**Crystals that contain oxygen: Debye temperature, band gap, bulk modulus and Poisson's ratio**

This table contains calculated values of Debye temperature, band gap, bulk modulus and Poisson's ratio for 13 crystals that contain oxygen. All calculations were done in VASP using PBE.

<table>
<tr><th>crystal</th><th>elastic Debye temperature (K)</th><th>band gap (eV)</th><th>bulk modulus (GPa)</th><th>Poisson's ratio</th></tr>
<tr><td>LaLuAl2O6 (I-42m)</td><td>603.69</td><td>3.91</td><td>192</td><td>0.248</td></tr>
<tr><td>CaHfO3 (cubic perovskite)</td><td>527.40</td><td>3.67</td><td>167</td><td>0.264</td></tr>
<tr><td>BaSrZrTiO6 (F-43m)</td><td>565.54</td><td>2.36</td><td>159</td><td>0.254</td></tr>
<tr><td>Mg3ZnO4 (P4/mmm)</td><td>752.88</td><td>2.46</td><td>156</td><td>0.230</td></tr>
<tr><td>Mg5ZnO6 (Cmmm)</td><td>799.21</td><td>2.65</td><td>155</td><td>0.216</td></tr>
<tr><td>Mg4CdO5 (Immm)</td><td>669.86</td><td>2.21</td><td>145</td><td>0.242</td></tr>
<tr><td>K2TaBiO6 (Fm-3m)</td><td>514.53</td><td>0.28</td><td>133</td><td>0.212</td></tr>
<tr><td>MgZn5O6 (Cm)</td><td>418.04</td><td>1.07</td><td>127</td><td>0.352</td></tr>
<tr><td>LaOF (half-Heusler)</td><td>370.30</td><td>4.82</td><td>119</td><td>0.325</td></tr>
<tr><td>Cd2SnO4 (Imma)</td><td>331.45</td><td>0.21</td><td>116</td><td>0.349</td></tr>
<tr><td>MgTiGeSnO6 (R3)</td><td>486.58</td><td>1.18</td><td>102</td><td>0.268</td></tr>
<tr><td>LiAgO (I4/mmm)</td><td>294.39</td><td>1.15</td><td>65</td><td>0.338</td></tr>
<tr><td>SnO2 (R32)</td><td>149.22</td><td>2.03</td><td>23</td><td>0.391</td></tr>
</table>

SnO2 has the highest Poisson's ratio (0.391) and K2TaBiO6 the lowest (0.212). For most crystals in the table, a higher Debye temperature corresponds to a lower Poisson's ratio. This does not hold for LaLuAl2O6 and K2TaBiO6: LaLuAl2O6 has the higher Debye temperature of the two, 603.69 K compared with 514.53 K, while its Poisson's ratio of 0.248 is higher than the 0.212 of K2TaBiO6.